The table lists maximum shift of a host atom and defect formation energy for 9 point defects in crystals that contain arsenic, calculated with PBE in Quantum ESPRESSO.

```json
[
  {"crystal": "SrPd2As2", "crystal structure": "I4/mmm", "defect": "Pd vacancy, cell of 24 atoms", "max. shift of a host atom (Å)": 0.05, "defect formation energy (eV)": 0.758},
  {"crystal": "BiSbAs2O10", "crystal structure": "P-1", "defect": "O vacancy (site 2 of 5), cell of 27 atoms", "max. shift of a host atom (Å)": 0.21, "defect formation energy (eV)": 1.639},
  {"crystal": "In2AsP", "crystal structure": "P-4m2", "defect": "In-on-P antisite, cell of 32 atoms", "max. shift of a host atom (Å)": 0.27, "defect formation energy (eV)": 2.170},
  {"crystal": "AlGaIn2As4", "crystal structure": "P-42m", "defect": "Ga interstitial, cell of 33 atoms", "max. shift of a host atom (Å)": 0.11, "defect formation energy (eV)": 2.324},
  {"crystal": "BAs", "crystal structure": "zinc blende", "defect": "B-on-As antisite, cell of 32 atoms", "max. shift of a host atom (Å)": 0.26, "defect formation energy (eV)": 2.500},
  {"crystal": "ZnSnAs2", "crystal structure": "P3m1", "defect": "Sn vacancy, cell of 35 atoms", "max. shift of a host atom (Å)": 0.34, "defect formation energy (eV)": 2.620},
  {"crystal": "AlAs", "crystal structure": "zinc blende", "defect": "Al vacancy, cell of 53 atoms", "max. shift of a host atom (Å)": 0.08, "defect formation energy (eV)": 2.846},
  {"crystal": "GaIn3As4", "crystal structure": "P-43m", "defect": "In vacancy, cell of 31 atoms", "max. shift of a host atom (Å)": 0.34, "defect formation energy (eV)": 3.208},
  {"crystal": "Ca6SbAsN2", "crystal structure": "Fm-3m", "defect": "Ca interstitial, cell of 31 atoms", "max. shift of a host atom (Å)": 1.22, "defect formation energy (eV)": 3.826}
]
```

Maximum shift of a host atom is largest for the Ca interstitial in Ca6SbAsN2 (1.22 Å) and smallest for the Pd vacancy in SrPd2As2 (0.05 Å). Crystals with a larger maximum shift of a host atom mostly have a higher defect formation energy, with some exceptions. The In-on-P antisite in In2AsP and the Al vacancy in AlAs go against this: the In-on-P antisite in In2AsP has the larger maximum shift of a host atom (0.27 Å against 0.08 Å) but the lower defect formation energy (2.170 eV against 2.846 eV). The defects are neutral. Their energies are for atoms exchanged with the pure elements.